In this example we look at 10 carbon interstitials. For each of them the table gives the density of states near the Fermi level and defect formation energy, all calculated with PBEsol using GPAW.

```
crystal    crystal structure                            defect  DOS within 0.4 eV of the Fermi level (states/eV per atom)  defect formation energy (eV)
Ta                       bcc  C interstitial, cell of 33 atoms                                                      1.102                         -0.88
TiAl2                   Cmmm  C interstitial, cell of 37 atoms                                                      0.472                          0.21
Al4CuRu                 I422  C interstitial, cell of 25 atoms                                                      0.411                          0.79
Al9CuAgIr               P4mm  C interstitial, cell of 25 atoms                                                      0.338                          0.84
CsSrGa4H4               P2/m  C interstitial, cell of 41 atoms                                                      0.131                          2.09
Ge                      Ia-3  C interstitial, cell of 33 atoms                                                      0.227                          2.89
TaSi2                 P6_422  C interstitial, cell of 28 atoms                                                      0.290                          3.62
InN                rock salt  C interstitial, cell of 33 atoms                                                      0.129                          3.91
CoNiSi4               P4/mmm  C interstitial, cell of 25 atoms                                                      0.231                          4.25
HfNb3C4                 R-3m  C interstitial, cell of 33 atoms                                                      0.310                          4.54
```

As a rule of thumb for this table, a higher density of states near the Fermi level mostly comes with a lower defect formation energy, even if not every pair of crystals follows it. An exception can be found in the C interstitial in HfNb3C4 and the C interstitial in CsSrGa4H4. With 0.310 states/eV per atom, the C interstitial in HfNb3C4 has a higher density of states near the Fermi level than the C interstitial in CsSrGa4H4 with 0.131 states/eV per atom, yet its defect formation energy (4.54 eV) is higher than the defect formation energy of the C interstitial in CsSrGa4H4 (2.09 eV).